This table contains the change in volume per atom and distance to the site's neighbours of 14 zinc-doped crystals that contain oxygen. All values were obtained from calculations with MACE-MPA-0 in MACE 0.3.16.

```
crystal     crystal structure                      defect  change in volume (%)  mean distance to neighbours (Å)
SiO2                    I-42d  Zn-doped, cell of 24 atoms                  9.14                           1.8950
K3Ta3B2O12              P-62m  Zn-doped, cell of 40 atoms                  3.27                           1.8312
YGaO3                  P6_3cm  Zn-doped, cell of 30 atoms                  1.61                           2.1420
AlGaO3                     Cm  Zn-doped, cell of 30 atoms                  1.37                           2.1035
Ca2Ga2O5                 Ima2  Zn-doped, cell of 36 atoms                  1.20                           2.1214
LiTaO3                    R3c  Zn-doped, cell of 40 atoms                  1.16                           2.1765
ScGaCu2O4               P-3m1  Zn-doped, cell of 32 atoms                  0.90                           2.1644
Li2TaNbO6                  R3  Zn-doped, cell of 40 atoms                  0.81                           2.1703
LiRhO2                  Fd-3m  Zn-doped, cell of 32 atoms                  0.66                           2.1757
Ga4InCu3O8               Pmm2  Zn-doped, cell of 32 atoms                  0.60                           2.1116
MgGa2O4                  Imma  Zn-doped, cell of 56 atoms                  0.52                           2.0062
Cr2O3                    R-3c  Zn-doped, cell of 40 atoms                  0.00                           2.1223
LiNbO3                    R3c  Zn-doped, cell of 40 atoms                 −0.11                           2.0638
CdSnO3                   C2/m  Zn-doped, cell of 30 atoms                 −0.76                           2.0247
```

For the crystals considered here, the change in volume per atom and the distance to the site's neighbours vary largely independently of each other. Of the crystals in the table, Zn-doped LiTaO3 has the largest distance to the site's neighbours (2.1765 Å) and Zn-doped K3Ta3B2O12 the smallest (1.8312 Å).